# Survey of sheets that contain sulfur with respect to ionisation energy, band gap and electron affinity

The table below lists the ionisation energy, band gap and electron affinity of 12 sheets that contain sulfur, calculated with r2SCAN in GPAW. The geometries were taken from an earlier relaxation carried out with PBE+D3(BJ).

| crystal | form | ionisation energy (eV) | band gap (eV) | electron affinity (eV) |
|---|---|---|---|---|
| ZrS2 | 2 layers | 6.709 | 1.3 | 5.37 |
| ZrHfS4 | single layer | 6.695 | 1.4 | 5.26 |
| HfS2 | 4 layers | 6.614 | 1.4 | 5.22 |
| SnS2 | 2 layers | 7.062 | 1.8 | 5.21 |
| HfTeS | single layer | 5.477 | 0.3 | 5.19 |
| PtSnS4 | 2 layers | 6.390 | 1.4 | 4.95 |
| PtS2 | parallel, S over S | 6.308 | 1.5 | 4.78 |
| Bi2Te2S | 2 layers | 5.265 | 0.8 | 4.47 |
| WS2 | 4 layers | 5.261 | 1.1 | 4.10 |
| NbS2Cl2 | 2 layers | 5.784 | 1.7 | 4.04 |
| MoSeS | 2 layers | 4.682 | 0.9 | 3.74 |
| WTeS | 2 layers | 3.655 | 0.6 | 3.10 |

No crystal in the table exceeds the electron affinity of ZrS2, which is 5.37 eV, and none falls below that of WTeS, which is 3.10 eV. As a rule, the crystals whose electron affinity is larger are also those whose ionisation energy is higher. The tendency is not without exceptions. One departure from the trend concerns ZrHfS4 and SnS2. With an electron affinity of 5.26 eV, ZrHfS4 lies above SnS2 at 5.21 eV, but its ionisation energy, 6.695 eV, is lower than that of SnS2, 7.062 eV. With an electron affinity of 5.21 eV, SnS2 is close to HfTeS (5.19 eV). Their ionisation energies, however, are clearly different: 7.062 eV for SnS2 and 5.477 eV for HfTeS. Among the crystals in the table, 3 contain hafnium. Their mean electron affinity is 5.22 eV, while that of the rest is 4.42 eV.